For 10 crystals of space group I-4, SIESTA 5.4.2 calculations at the PBEsol level give the maximum zone-centre phonon frequency without LO shift, minimum optical phonon frequency, mean nearest-neighbour distance and formation energy shown below.

| crystal | max. phonon at Γ, no LO shift (cm⁻¹) | min. optical phonon at Γ (cm⁻¹) | mean nearest-neighbour distance (Å) | formation energy (eV/atom) |
|---|---|---|---|---|
| HfTiS4 | 414.5 | 78.9 | 2.2827 | −1.23 |
| ZnHg4Te4Se | 195.3 | 32.4 | 2.6365 | −0.19 |
| ZnCdCl4 | 281.0 | 50.3 | 2.3279 | −1.12 |
| CdHg4Te4Se | 181.3 | 29.9 | 2.7244 | −0.19 |
| AlPSe4 | 418.2 | 59.3 | 2.2830 | −0.36 |
| NiCu2PbS4 | 335.6 | 68.2 | 2.2599 | −0.27 |
| TiSnS4 | 424.8 | 72.9 | 2.2971 | −0.74 |
| BiPS4 | 525.9 | 42.5 | 2.2065 | −0.36 |
| MgHg4Te4Se | 252.1 | 26.2 | 2.7174 | −0.30 |
| AlPS4 | 543.2 | 105.9 | 2.1101 | −0.64 |

The mean nearest-neighbour distance is largest for CdHg4Te4Se, at 2.7244 Å, and smallest for AlPS4, at 2.1101 Å. A higher maximum zone-centre phonon frequency without LO shift tends to go with a smaller mean nearest-neighbour distance. Compare TiSnS4 with NiCu2PbS4. With 424.8 cm⁻¹, TiSnS4 has the higher maximum zone-centre phonon frequency without LO shift (against 335.6 cm⁻¹), yet its mean nearest-neighbour distance of 2.2971 Å is larger than the 2.2599 Å of NiCu2PbS4.